# Calculated band gaps of crystals that contain tin

In this round I calculated band gaps for 6 crystals that contain tin using the unnamed code with HISS, and I list the values here. The crystal structures used here had already been relaxed with r2SCAN+D3(BJ) before I ran these calculations. Mean atomic masses follow from the formulas alone. They are not output of the calculations.

```
crystal            mean atomic mass (u)  band gap (eV)
Ti2Sn2SeS7 (P3m1)                    53          0.981
Zr2Sn2SeS7 (P3m1)                    60          1.679
SnO (P4/nmm)                         67          0.471
Sn4TeS7 (P3m1)                       69          1.695
Hf2Sn2SeS7 (P3m1)                    75          1.725
ZrSnTe4 (P2/m)                      120          0.000
```

The band gap ranges from 0.000 eV for ZrSnTe4 to 1.725 eV for Hf2Sn2SeS7. Knowing the mean atomic mass of a crystal here tells me little about its band gap. The 3 crystals that contain selenium have a mean band gap of 1.462 eV, while the others average 0.722 eV.